Calculated formation energy and mean nearest-neighbour distance for crystals that contain indium

We run SevenNet-0 calculations in SevenNet on 14 crystals that contain indium and collect their formation energy and mean nearest-neighbour distance in the table below.

<table>
<tr><th>crystal</th><th>structure</th><th>formation energy (eV/atom)</th><th>mean nearest-neighbour distance (Å)</th></tr>
<tr><td>AlInHg</td><td>half-Heusler</td><td>0.1448</td><td>2.922</td></tr>
<tr><td>In2Cd</td><td>antifluorite</td><td>0.0025</td><td>3.026</td></tr>
<tr><td>InAuSb</td><td>P4/nmm</td><td>−0.1192</td><td>2.931</td></tr>
<tr><td>GaInAg2Se4</td><td>P222_1</td><td>−0.4443</td><td>2.561</td></tr>
<tr><td>ZnIn2S4</td><td>spinel</td><td>−0.6049</td><td>2.473</td></tr>
<tr><td>AlGaIn2S6</td><td>P-6m2</td><td>−0.6160</td><td>2.460</td></tr>
<tr><td>K2InTlSe2O2</td><td>Pmm2</td><td>−0.9387</td><td>2.422</td></tr>
<tr><td>Y2Al2GaInN6</td><td>P1</td><td>−1.0206</td><td>2.002</td></tr>
<tr><td>InCuSnO4</td><td>Imma</td><td>−1.2078</td><td>2.074</td></tr>
<tr><td>LiGaInCuO4</td><td>P3m1</td><td>−1.4482</td><td>1.901</td></tr>
<tr><td>TiIn3O6</td><td>R3</td><td>−1.9192</td><td>2.082</td></tr>
<tr><td>Ba2LiInO4</td><td>P4/mmm</td><td>−2.0581</td><td>2.182</td></tr>
<tr><td>ScInO3</td><td>R3c</td><td>−2.5556</td><td>2.099</td></tr>
<tr><td>YInSi2O7</td><td>C2</td><td>−2.7714</td><td>1.747</td></tr>
</table>

In2Cd has the largest mean nearest-neighbour distance in the table, 3.026 Å, and YInSi2O7 has the smallest, 1.747 Å. The table shows a clear tendency. Crystals whose mean nearest-neighbour distance is larger mostly have a formation energy that is higher too. One exception shows up with Ba2LiInO4 and Y2Al2GaInN6: Ba2LiInO4 has the larger mean nearest-neighbour distance (2.182 Å against 2.002 Å), and still its formation energy is lower, −2.0581 eV/atom against −1.0206 eV/atom. The mean nearest-neighbour distance doesn't separate InCuSnO4 from ScInO3 (2.074 Å against 2.099 Å), but the formation energy does: −1.2078 eV/atom against −2.5556 eV/atom.